The surface energy and ionisation energy shown here for 20 films with (11-20) faces were not measured but calculated, with LDA as implemented in VASP.

| crystal | crystal structure | film | surface energy (J/m²) | ionisation energy (eV) |
|---|---|---|---|---|
| B3SbAsP(11-20) | P3m1 | 6.8 Å | 1.515 | 5.30 |
| CsICl2(11-20) | R-3m | 15.0 Å | 0.145 | 5.83 |
| AlIn2Sb3(11-20) | P3m1 | 6.7 Å | 0.577 | 4.90 |
| YScAlN3(11-20) | P3m1 | 7.9 Å | 2.467 | 3.43 |
| AlInSbP(11-20) | R3m | 6.3 Å | 0.581 | 5.18 |
| GaInSbAs(11-20) | R3m | 8.5 Å | 0.459 | 4.93 |
| LiZnSb(11-20) | P6_3mc | 8.7 Å | 0.639 | 4.20 |
| Ba2PCl(11-20) | R-3m | 9.1 Å | 0.677 | 3.20 |
| Al2AsP(11-20) | R3m | 9.9 Å | 0.974 | 5.66 |
| AlInO3(11-20) | R3c | 7.7 Å | 1.592 | 6.86 |
| LiAsO3(11-20) | R-3 | 7.2 Å | 1.315 | 7.88 |
| GaAlAs2(11-20) | R3m | 8.0 Å | 0.843 | 5.36 |
| CdHgSeS(11-20) | R3m | 8.4 Å | 0.367 | 5.76 |
| GaAl3As4(11-20) | R3m | 6.0 Å | 0.923 | 5.45 |
| GaInAsP(11-20) | R3m | 6.1 Å | 0.729 | 5.30 |
| TlBiTeSe(11-20) | R3m | 6.5 Å | 0.565 | 4.52 |
| ScGaN2(11-20) | R-3m | 9.3 Å | 2.473 | 4.30 |
| Pb3TeSeS(11-20) | P3m1 | 4.3 Å | 0.337 | 4.97 |
| Ga3AsP2(11-20) | P3m1 | 3.9 Å | 0.744 | 5.60 |
| Al2InSb3(11-20) | P3m1 | 8.8 Å | 0.607 | 4.97 |

Of the crystals in the table, ScGaN2(11-20) had the highest surface energy, at 2.473 J/m², and CsICl2(11-20) the lowest, at 0.145 J/m². Ordering the crystals by ionisation energy did not bring their surface energy into any evident pattern. Averaged over the 3 crystals that contain selenium, the surface energy was 0.423 J/m², compared with 1.015 J/m² for the remaining crystals.